## Calculated maximum shift of a host atom, defect formation energy and outward shift of the neighbours of silicon vacancies

The maximum shift of a host atom, defect formation energy and outward shift of the neighbours given here for 10 silicon vacancies come from PET-OMat-S calculations in UPET 0.3.1.

```
crystal    crystal structure                                                defect  max. shift of a host atom (Å)  defect formation energy (eV)  mean outward shift of neighbours (Å)
Si5Ge3                  Cmm2            Si vacancy (site 3 of 3), cell of 31 atoms                          0.458                         3.034                                 −0.32
Si3C                     R3m            Si vacancy (next to 3 C), cell of 27 atoms                          2.122                        −0.363                                  0.01
TaSiC2                P6_3mc                          Si vacancy, cell of 31 atoms                          0.280                         3.970                                  0.24
Nb2Si3C5                Imm2            Si vacancy (site 2 of 2), cell of 29 atoms                          0.388                         2.204                                  0.33
ZrHfSi2O8                I-4            Si vacancy (site 2 of 2), cell of 59 atoms                          0.215                        13.437                                  0.19
Si3Sn                  P-6m2  Si vacancy (next to 1 Si and 3 Sn), cell of 31 atoms                          0.412                         1.234                                 −0.27
NbSi3C4                  R3m            Si vacancy (site 1 of 3), cell of 31 atoms                          0.256                         5.687                                  0.22
V5Si3               P6_3/mcm                          Si vacancy, cell of 31 atoms                          0.224                         2.134                                 −0.03
Si2GeN4                   Cc            Si vacancy (site 1 of 2), cell of 27 atoms                          0.308                         9.731                                  0.21
Si7Sn                     Pm           Si vacancy (site 5 of 14), cell of 31 atoms                          2.203                         1.818                                 −0.45
```

As a rule, the maximum shift of a host atom is smaller where the defect formation energy is higher. Against this, the Si vacancy in Si2GeN4 has a higher defect formation energy than the Si vacancy in V5Si3 (9.731 eV against 2.134 eV) but a larger maximum shift of a host atom (0.308 Å against 0.224 Å). The defect formation energy is highest for the Si vacancy in ZrHfSi2O8 and lowest for the Si vacancy in Si3C, at 13.437 eV and −0.363 eV. Defect energies are for neutral defects, with atoms exchanged with the pure elements.